Crystals of space group Pm that contain silicon: density, density of states near the Fermi level, lattice parameter a and lattice parameter b

For 11 crystals of space group Pm that contain silicon, the density, density of states near the Fermi level, lattice parameter a and lattice parameter b were calculated with r2SCAN using GPAW 26.7.0. The results are given below.

```
crystal      density (g/cm³)  DOS within 0.2 eV of the Fermi level (states/eV per atom)   a (Å)   b (Å)
Pt4Si3Ge                12.6                                                      0.223  5.6831  3.6202
Ni2Pd2Si3Ge              7.3                                                      0.251  5.4486  3.4199
NiPd2PtSi4               8.4                                                      0.262  5.4757  3.4750
PdPt3SiGe3              12.1                                                      0.265  5.7448  3.6521
ZrNi2PtSi4               7.3                                                      0.374  5.1070  3.5275
Pt3WSi4                 12.1                                                      0.399  5.6478  3.4126
HfCoNi2Si4               7.4                                                      0.475  5.2183  3.6525
Ti3VSi4                  4.4                                                      0.501  4.9436  3.6271
HfTiV2Si4                6.3                                                      0.575  4.9650  3.6620
Ti3PdSi4                 5.1                                                      0.606  4.9428  3.6698
Ti2V2Si3Ge               5.2                                                      0.633  4.9129  3.6455
```

The density of states near the Fermi level is mostly lower where the lattice parameter a is larger, though not in every case. The tendency does not hold for PdPt3SiGe3 and Ni2Pd2Si3Ge. Although PdPt3SiGe3 has the larger lattice parameter a, 5.7448 Å compared with 5.4486 Å, its density of states near the Fermi level of 0.265 states/eV per atom is higher than the 0.251 states/eV per atom of Ni2Pd2Si3Ge. The density of states near the Fermi level ranges from 0.223 states/eV per atom for Pt4Si3Ge to 0.633 states/eV per atom for Ti2V2Si3Ge. Averaged over the 4 crystals that contain titanium, the density of states near the Fermi level is 0.579 states/eV per atom, against 0.321 states/eV per atom for the rest.